## Table of calculated formation energy and mean nearest-neighbour distance for crystals that contain carbon

The formation energy and mean nearest-neighbour distance reported here for 10 crystals that contain carbon are calculated values. They were obtained with VASP 6.6.1, using SCAN. The mean atomic mass is not a calculated quantity. It follows directly from the chemical formula.

| crystal | structure | formation energy (eV/atom) | mean atomic mass (u) | mean nearest-neighbour distance (Å) |
|---|---|---|---|---|
| Si5C3 | Cmm2 | 0.499 | 22.1 | 1.80 |
| HfSi4GeC6 | P3m1 | -0.124 | 36.3 | 1.91 |
| MoSiC2 | P6_3mc | 0.269 | 37.0 | 1.93 |
| TiSiC2 | P6_3mc | -0.206 | 25.0 | 1.93 |
| Si3Ge2C3 | Fmm2 | 0.290 | 33.2 | 1.99 |
| Si4GeC3 | P-43m | 0.168 | 27.6 | 1.99 |
| Ti8C5 | R-3m | -0.892 | 34.1 | 2.11 |
| TaC | P-62m | -0.136 | 96.5 | 2.15 |
| TaNbCN | Pmm2 | -0.756 | 75.0 | 2.22 |
| Ta2AlC | R3m | -0.543 | 100.2 | 2.33 |

- With 2.33 Å, Ta2AlC has the largest mean nearest-neighbour distance of all crystals in the table, whereas the mean nearest-neighbour distance of Si5C3 is smallest, at 1.80 Å.
- In general, a higher mean atomic mass is accompanied by a larger mean nearest-neighbour distance.
- This trend is not followed by HfSi4GeC6 and Si4GeC3. For HfSi4GeC6, the mean atomic mass is 36.3 u and the mean nearest-neighbour distance is 1.91 Å, while for Si4GeC3 they are 27.6 u and 1.99 Å. Thus the mean atomic mass of HfSi4GeC6 is higher, but its mean nearest-neighbour distance is smaller.
- Another deviation is observed for MoSiC2 and Si3Ge2C3. The higher mean atomic mass is obtained for MoSiC2 (37.0 u, against 33.2 u for Si3Ge2C3), but the mean nearest-neighbour distance of MoSiC2, 1.93 Å, is smaller than the value of 1.99 Å obtained for Si3Ge2C3.